# Calculated volume per atom and Fermi velocity of crystals that contain aluminium

The table lists the volume per atom and Fermi velocity of 15 crystals that contain aluminium, calculated with LDA in SIESTA 5.4.2.

| crystal | structure | volume per atom (Å³) | mean Fermi velocity (×10⁵ m/s) |
|---|---|---|---|
| TaAlCo2 | P4/mmm | 12.10 | 3.9 |
| AlNiRu2 | F-43m | 12.63 | 1.6 |
| Al2Ni | Immm | 12.76 | 7.7 |
| TiAlCu2 | P4mm | 12.99 | 3.7 |
| TiAlRh2 | P4/mmm | 13.58 | 3.1 |
| Al2CuPt | P2/m | 13.61 | 7.6 |
| AlRu2W | Heusler | 13.79 | 2.5 |
| HfAlCu2 | Heusler | 13.95 | 7.8 |
| TaAlRu2 | P4/mmm | 14.12 | 4.9 |
| Al2CuAg | P-6m2 | 14.29 | 8.2 |
| ScAlPd2 | Heusler | 15.26 | 6.4 |
| Al2Cu | antifluorite | 15.37 | 11.5 |
| AlAg | Cmmm | 15.97 | 10.6 |
| AlAg | Fd-3m | 16.26 | 9.0 |
| AlSb | rock salt | 22.86 | 8.9 |

The volume per atom is largest for AlSb, at 22.86 Å³, and smallest for TaAlCo2, at 12.10 Å³. Crystals with a larger volume per atom generally have a higher Fermi velocity as well. AlRu2W and Al2Ni are one exception. AlRu2W has the larger volume per atom of the two, 13.79 Å³ compared with 12.76 Å³, while its Fermi velocity, 2.5 ×10⁵ m/s, is lower than that of Al2Ni, 7.7 ×10⁵ m/s. Although their volume per atom is almost equal, 13.61 Å³ for Al2CuPt and 13.79 Å³ for AlRu2W, the two differ clearly in Fermi velocity: 7.6 ×10⁵ m/s against 2.5 ×10⁵ m/s.